**Calculated distance to the site's neighbours, maximum gap near the Fermi level and change in volume per atom of point defects in crystals that contain zinc**

Calculations with PBE in VASP 6.6.1 have now been completed for 12 point defects in crystals that contain zinc, and the table presents the resulting distance to the site's neighbours, maximum gap near the Fermi level and change in volume per atom.

\begin{tabular}{lrrrrr}
\hline
crystal & crystal structure & defect & mean distance to neighbours (Å) & max. gap near the Fermi level (eV) & change in volume (\%) \\
\hline
Zn5SeS4 & R3m & Al-doped, cell of 30 atoms & 2.35 & 1.47 & 1.8 \\
ZnS & zinc blende & 12.5\% N & 1.99 & 1.66 & -6.3 \\
ZnSe & wurtzite & 8.33\% Al, +2\% biaxial strain in the (0001) plane & 2.47 & 1.04 & 0.5 \\
Zn4SeS3 & Pm & 6.25\% Ga & 2.52 & 1.31 & 1.5 \\
ZnCdSn2O6 & R3 & Sb-doped, cell of 40 atoms & 2.05 & 0.91 & 1.1 \\
Mg5ZnO6 & P2/m & 8.33\% N & 2.14 & 2.68 & 0.7 \\
ZnCO3 & R-3c & Au-doped, cell of 30 atoms & 2.34 & 1.85 & 4.5 \\
Zn4Te2SeS & Amm2 & 6.25\% Cu & 2.50 & 0.61 & -0.9 \\
Mg2Zn2HgTe5 & R3m & Li-doped, cell of 30 atoms & 2.71 & 0.69 & -1.1 \\
Ba3Zn3P2TeO14 & P321 & Ge-doped, cell of 46 atoms & 1.78 & 2.91 & 1.0 \\
Li2ZnSnO4 & C2/m & 12.5\% Mg & 2.16 & 1.78 & 2.2 \\
Mg2Zn3CdS6 & P3m1 & 16.7\% P & 2.43 & 1.01 & 0.3 \\
\hline
\end{tabular}

Among all entries, the distance to the site's neighbours is largest for Li-doped Mg2Zn2HgTe5, with 2.71 Å, and smallest for Ge-doped Ba3Zn3P2TeO14, with 1.78 Å. A larger maximum gap near the Fermi level is, for the most part, accompanied by a smaller distance to the site's neighbours. This does not hold for Al-doped Zn5SeS4 and Sb-doped ZnCdSn2O6. The maximum gap near the Fermi level is 1.47 eV for Al-doped Zn5SeS4 and 0.91 eV for Sb-doped ZnCdSn2O6, while the distance to the site's neighbours is 2.35 Å and 2.05 Å, so the distance to the site's neighbours of Al-doped Zn5SeS4 is larger. Likewise, Zn4SeS3 with 6.25% Ga has a larger maximum gap near the Fermi level than Mg2Zn3CdS6 with 16.7% P (1.31 eV and 1.01 eV, respectively), while the distance to the site's neighbours of Zn4SeS3 with 6.25% Ga, 2.52 Å, is larger than the value of 2.43 Å found for Mg2Zn3CdS6 with 16.7% P. The 5 crystals that contain oxygen have a mean distance to the site's neighbours of 2.09 Å, compared with 2.42 Å for the others.